Density of states near the Fermi level, Fermi velocity and volume per atom, calculated for elemental crystals

For 8 elemental crystals, density of states near the Fermi level, Fermi velocity and volume per atom were calculated with PBE+D3 in GPAW 26.7.0, and the table gives the results.

```
crystal  structure  DOS within 0.2 eV of the Fermi level (states/eV per atom)  mean Fermi velocity (×10⁵ m/s)  volume per atom (Å³)
Se           Pm-3m                                                       0.50                            15.9                22.122
In          P6/mmm                                                       0.53                            10.8                26.666
Cd          P6/mmm                                                       0.37                            13.3                22.308
Si        I4_1/amd                                                       0.35                            12.6                15.162
In          I4/mmm                                                       0.44                            15.0                26.312
Ga             fcc                                                       0.38                            16.4                18.262
In             hcp                                                       0.48                            13.8                26.474
Cd             hcp                                                       0.24                            13.3                21.497
```

As a rule, though not in every case, the crystals with a larger volume per atom also have a higher density of states near the Fermi level. The tendency fails for In (I4/mmm) and Se: volume per atom 26.312 Å³ against 22.122 Å³, density of states near the Fermi level 0.44 states/eV per atom against 0.50 states/eV per atom. The crystal with the larger volume per atom, In (I4/mmm), has the lower density of states near the Fermi level.